Below you'll find net spin moment per atom and density of states near the Fermi level for 8 films with (110) faces. These are calculated values. I used FLEUR with WC. Before these runs, the structures were relaxed with a different method, PBE.

| crystal | crystal structure | film | net moment per atom (μB) | DOS within 0.2 eV of the Fermi level (states/eV per atom) |
|---|---|---|---|---|
| CoAu(110) | P4/mmm | 9.8 Å | 0.92 | 1.429 |
| Ni2Pd7(110) | – | 12 Å, Ni at the surface | 0.43 | 1.753 |
| MnZn(110) | CsCl type | 17.0 Å | 1.56 | 0.696 |
| Co2PdPt(110) | Pmmm | 4.4 Å | 1.20 | 1.356 |
| Al2FeNi3(110) | – | 12 Å, Fe at the surface | 0.60 | 0.665 |
| CoPt(110) | P4/mmm | 9.5 Å | 1.20 | 1.436 |
| Fe(110) | – | 8 Å, Fe at the surface | 2.43 | 1.214 |
| CoSi(110) | – | 10 Å, Co at the surface | 0.20 | 0.630 |

Net spin moment per atom and density of states near the Fermi level don't seem related here. Neither one tells you much about the other. For net spin moment per atom, Fe(110) is at the top with 2.43 μB. CoSi(110) is at the bottom with 0.20 μB.